## Table of density and volume per atom for crystals of the WC type

We computed the density and volume per atom of 10 crystals of the WC type with r2SCAN in the unnamed code. The values are listed below. Unlike the other columns, the mean atomic mass does not come from the calculations but simply from the formula.

| crystal | density (g/cm³) | volume per atom (Å³) | mean atomic mass (u) |
|---|---|---|---|
| InAg | 8.97 | 20.6 | 111.3 |
| ZrTi | 5.64 | 20.5 | 69.5 |
| ZrSe | 7.02 | 20.1 | 85.1 |
| NbSe | 8.00 | 17.8 | 85.9 |
| GaAg | 8.68 | 17.0 | 88.8 |
| AlAg | 6.83 | 16.4 | 67.4 |
| WSi | 11.86 | 14.8 | 106.0 |
| RuMo | 11.26 | 14.5 | 98.5 |
| PtRu | 17.05 | 14.4 | 148.1 |
| TiCu | 6.54 | 14.1 | 55.7 |

In most cases, a higher mean atomic mass goes together with a higher density. A comparison of InAg with WSi runs against this tendency: InAg has a higher mean atomic mass (111.3 u against 106.0 u), and yet its density, 8.97 g/cm³, is lower than the 11.86 g/cm³ of WSi. Its heavier atoms would make InAg denser, but its volume per atom of 20.6 Å³, against 14.8 Å³ for WSi, more than offsets this. Density is mean atomic mass divided by volume per atom, which explains the result completely. The density increases at each step of the series AlAg 6.83 g/cm³, GaAg 8.68 g/cm³, InAg 8.97 g/cm³, in which one element moves down its group while the rest stays the same. The density is highest for PtRu (17.05 g/cm³) and lowest for ZrTi (5.64 g/cm³).